### Computed elastic constant C11, volume per atom and bulk modulus of crystals of three elements

We calculated elastic constant C11, volume per atom and bulk modulus for 13 crystals of three elements. The method was PET-MAD-S 1.6. The program was UPET 0.3.1. The results are listed below. The mean atomic mass is not a result of the calculations. It follows from the formula.

| crystal | structure | mean atomic mass (u) | C11 (GPa) | volume per atom (Å³) | bulk modulus (GPa) |
|---|---|---|---|---|---|
| Zr3CN2 | P-3m1 | 52.3 | 408 | 12.482 | 215.4 |
| BaAgAs | P6_3/mmc | 106.7 | 108 | 27.779 | 50.3 |
| Zr3CN2 | I4/mmm | 52.3 | 400 | 12.468 | 212.8 |
| V4MoSi3 | I4/mcm | 48.0 | 409 | 13.269 | 190.8 |
| Sc4AlN5 | R-3m | 27.7 | 436 | 10.649 | 210.2 |
| CsLuF4 | R-3m | 64.0 | 90 | 17.692 | 58.8 |
| HgGeN2 | P3m1 | 75.3 | 169 | 13.784 | 128.7 |
| Ge7SnPb4 | P3m1 | 121.3 | 75 | 30.140 | 47.3 |
| GaIn6As7 | R3m | 91.6 | 96 | 27.629 | 56.3 |
| MgHgS2 | P-4m2 | 72.3 | 86 | 24.332 | 56.6 |
| Hf3W2C5 | I-4m2 | 96.3 | 299 | 14.498 | 193.0 |
| TaV2N3 | R32 | 54.1 | 610 | 9.383 | 297.7 |
| Ba3Hf2Te7 | I4/mmm | 138.5 | 77 | 37.059 | 41.7 |

Where the volume per atom is larger, the bulk modulus is usually lower. Zr3CN2 (P-3m1) and Sc4AlN5 are one exception to this. The volume per atom of Zr3CN2 (P-3m1) is larger (12.482 Å³ against 10.649 Å³). Its bulk modulus is higher (215.4 GPa against 210.2 GPa). The bulk modulus ranges from 41.7 GPa for Ba3Hf2Te7 to 297.7 GPa for TaV2N3.